### Crystals of three elements: densities of states near the Fermi level

Table of densities of states near the Fermi level for 20 crystals of three elements. The calculations were done in FLEUR with WC. Structures come from an earlier relaxation with r2SCAN. Mean atomic mass is worked out from the formula, not computed in the runs.

\begin{tabular}{lrr}
\hline
crystal & DOS within 0.2 eV of the Fermi level (states/eV per atom) & mean atomic mass (u) \\
\hline
Fe2NiPt5 (I4/mmm) & 1.05 & 143.2 \\
NaAlPt3 (P6/mmm) & 0.34 & 127.0 \\
Ge2Pb5C3 (P3m1) & 0.21 & 121.7 \\
TiAlPt2 (P4/mmm) & 0.71 & 116.3 \\
TaNb2Mo3 (P4/mmm) & 0.61 & 109.1 \\
GaHgSe2 (R-3m) & 0.20 & 107.1 \\
CoPdSn2 (P-3m1) & 0.58 & 100.7 \\
CoCuSn2 (P-3m1) & 0.65 & 90.0 \\
LuPd2Si2 (I4/mmm) & 0.50 & 88.8 \\
TaVC (P3m1) & 0.39 & 81.3 \\
Al3PtRu2 (Cmmm) & 0.27 & 79.7 \\
HfMoN2 (P-3m1) & 0.32 & 75.6 \\
YRu2Si2 (I4/mmm) & 0.50 & 69.4 \\
LuMn2Si2 (I4/mmm) & 0.57 & 68.2 \\
Zr2WN3 (P-3m1) & 0.46 & 68.1 \\
HfNb2N3 (P-3m1) & 0.42 & 67.7 \\
TaAl6W (P4/mmm) & 0.46 & 65.8 \\
TaAl3Cu2 (P4mm) & 0.46 & 64.8 \\
VWC2 (Pmm2) & 0.75 & 64.7 \\
LaAgO3 (cubic perovskite) & 0.18 & 59.0 \\
\hline
\end{tabular}

Knowing the mean atomic mass here doesn't tell you much about the density of states near the Fermi level. The density of states near the Fermi level runs from 0.18 states/eV per atom for LaAgO3 up to 1.05 states/eV per atom for Fe2NiPt5.